The values below were calculated, not measured. They cover densities of states near the Fermi level for 11 crystals that contain lead and were obtained with WC in PySCF. These calculations used structures relaxed previously with r2SCAN. The mean atomic mass was not calculated but followed from the formula.

| crystal | DOS within 0.2 eV of the Fermi level (states/eV per atom) | mean atomic mass (u) |
|---|---|---|
| AuPb2 (I4/mcm) | 0.382 | 204 |
| RhPbAsP (P3m1) | 0.428 | 104 |
| AuPb4 (Ccce) | 0.516 | 205 |
| PdPb2 (I4/mcm) | 0.504 | 174 |
| HgPb2 (I4/mcm) | 0.465 | 205 |
| ZnPbSe2 (P4mm) | 0.244 | 108 |
| ZnPbS2 (P4mm) | 0.151 | 84 |
| RuPbAsP (P3m1) | 0.572 | 104 |
| OsPbAsP (P3m1) | 0.665 | 126 |
| IrPbAsP (P3m1) | 0.410 | 126 |
| RhPb2 (I4/mcm) | 0.540 | 172 |

Sorting by density of states near the Fermi level gave no clear order in mean atomic mass. The highest density of states near the Fermi level was found for OsPbAsP, at 0.665 states/eV per atom. The lowest density of states near the Fermi level was that of ZnPbS2, at 0.151 states/eV per atom.